This memo covers 16 crystals that contain arsenic. For each one the table gives elastic constant C44, volume per atom and Grüneisen parameter, as calculated with PET-OMAD-S in UPET.

```
crystal,structure,C44 (GPa),volume per atom (Å³),Grüneisen parameter at 300 K
Al2InAs2P,I-4m2,41,23.624,0.454
Al2InAsP2,P3m1,30,22.793,0.459
Al2GaSbAs2,I-4m2,42,24.844,0.461
Al2SbAs,P3m1,26,25.907,0.468
In2SbAs,R3m,20,31.395,0.470
AlIn3As4,I-42m,35,26.779,0.510
GaAlAs2,P-4m2,48,22.836,0.591
AlGa2InAs4,I-42m,42,24.067,0.593
ZnSnAs2,I-42d,39,25.062,0.692
Ga3AsN2,I-4m2,78,14.537,0.891
BaLiAs,P6_3/mmc,29,26.464,1.141
InAsO4,I4_1/a,36,11.044,1.371
BiAsO4,I4_1/a,40,12.748,1.489
Ca2AsI,R-3m,17,29.785,1.604
TaSiAs,P4/nmm,99,15.841,1.718
LaRu2As2,I4/mmm,53,18.308,2.690
```

In most cases a higher elastic constant C44 goes along with a smaller volume per atom. GaAlAs2 goes against this: its elastic constant C44 is higher than that of InAsO4 (48 GPa against 36 GPa), yet its volume per atom is larger (22.836 Å³ against 11.044 Å³). Likewise, Al2GaSbAs2 has a higher elastic constant C44 than Al2InAsP2 (42 GPa against 30 GPa), but a volume per atom that is larger (24.844 Å³ against 22.793 Å³). The highest elastic constant C44 in the table belongs to TaSiAs, at 99 GPa, and the lowest to Ca2AsI, at 17 GPa.